What follows is a table of density of states near the Fermi level and Fermi velocity for 14 crystals with the hcp structure, all of it calculated with WC in FLEUR. The structures themselves come from an earlier relaxation with PBE.

```
crystal  DOS within 0.2 eV of the Fermi level (states/eV per atom)  mean Fermi velocity (×10⁵ m/s)
Tm                                                          11.746                             0.3
Ni                                                           2.057                             2.1
Y                                                            1.991                             2.6
Ti                                                           1.104                             2.7
Zr                                                           1.044                             3.2
Pt                                                           1.952                             3.6
Ta                                                           1.307                             4.7
Ir                                                           1.206                             5.2
Cs                                                           1.244                             5.3
Rb                                                           0.907                             6.9
K                                                            0.755                             7.9
Na                                                           0.466                            10.2
Pb                                                           0.564                            11.2
Zn                                                           0.201                            13.8
```

As a rule of thumb, the Fermi velocity and the density of states near the Fermi level pull in opposite directions here: where the Fermi velocity is higher, the density of states near the Fermi level tends to be lower. Ta and Ti break the pattern. With 4.7 ×10⁵ m/s, Ta has the higher Fermi velocity (against 2.7 ×10⁵ m/s for Ti), while its density of states near the Fermi level of 1.307 states/eV per atom is higher than the 1.104 states/eV per atom of Ti. If I sort the table by Fermi velocity, Zn comes out on top at 13.8 ×10⁵ m/s and Tm at the bottom at 0.3 ×10⁵ m/s.